**Table of change in volume per atom and maximum gap near the Fermi level: point defects in crystals that contain indium**

We calculated change in volume per atom and maximum gap near the Fermi level for 8 point defects in crystals that contain indium with PBE+D3(BJ), running CP2K. The values follow.

| crystal | crystal structure | defect | change in volume (%) | max. gap near the Fermi level (eV) |
|---|---|---|---|---|
| AlGaInSb3 | Imm2 | 6.67% Ge | -1.6 | 0.203 |
| AlIn4As5 | I-4m2 | 25% Mg | -1.3 | 0.281 |
| GaInTeSe | R3m | 25% Si | -0.9 | 0.205 |
| Al3In2As5 | Imm2 | 10% Ge | 0.3 | 0.317 |
| AlInAsP | Pmm2 | 25% S, −1.5% biaxial strain in the (001) plane | 0.9 | 0.467 |
| Ga2In3As2P3 | Cm | S-doped, cell of 30 atoms | 1.4 | 0.228 |
| In2Si2O7 | C2/m | 14.3% N | 1.8 | 0.875 |
| AlInP2 | R3m | 25% Sn | 3.7 | 0.327 |

- Of all entries, AlInP2 with 25% Sn has the largest change in volume per atom (3.7 %) and AlGaInSb3 with 6.67% Ge the smallest (-1.6 %).
- Where the change in volume per atom is larger, the maximum gap near the Fermi level is mostly larger too.
- An exception is S-doped Ga2In3As2P3. Its change in volume per atom, 1.4 %, is larger than that of Al3In2As5 with 10% Ge, 0.3 %, but its maximum gap near the Fermi level, 0.228 eV, is smaller than the 0.317 eV of Al3In2As5 with 10% Ge.